# Carbon vacancies compared by defect formation energy, maximum shift of a host atom and outward shift of the neighbours

Here are 6 carbon vacancies with their defect formation energy, maximum shift of a host atom and outward shift of the neighbours. The values come from SevenNet-l3i5 calculations run in SevenNet.

```
crystal  crystal structure                                     defect  defect formation energy (eV)  max. shift of a host atom (Å)  mean outward shift of neighbours (Å)
ZrHfCN              P4/mmm                C vacancy, cell of 31 atoms                         1.370                          0.051                                 0.037
GeC                   Imm2  C vacancy (site 1 of 3), cell of 29 atoms                         0.322                          1.832                                 0.240
In4CN3               Pm-3m                C vacancy, cell of 31 atoms                        -3.158                          0.127                                 0.127
SnC            zinc blende                C vacancy, cell of 31 atoms                         1.335                          0.029                                -0.029
Re2C              P6_3/mmc                C vacancy, cell of 23 atoms                         0.974                          0.053                                -0.050
NbSi3C4               P3m1  C vacancy (site 2 of 4), cell of 31 atoms                         2.807                          0.473                                 0.122
```

- Broadly, the crystals with a larger outward shift of the neighbours are the ones with a larger maximum shift of a host atom, though there are exceptions.
- A case that breaks the pattern is the C vacancy in ZrHfCN. Its outward shift of the neighbours is larger than that of the C vacancy in Re2C (0.037 Å vs. -0.050 Å), and still its maximum shift of a host atom is smaller, 0.051 Å against 0.053 Å for the C vacancy in Re2C.
- The outward shift of the neighbours ranges from -0.050 Å for the C vacancy in Re2C up to 0.240 Å for the C vacancy in GeC.

These are neutral defects, with energies given for atom exchange with the pure elements.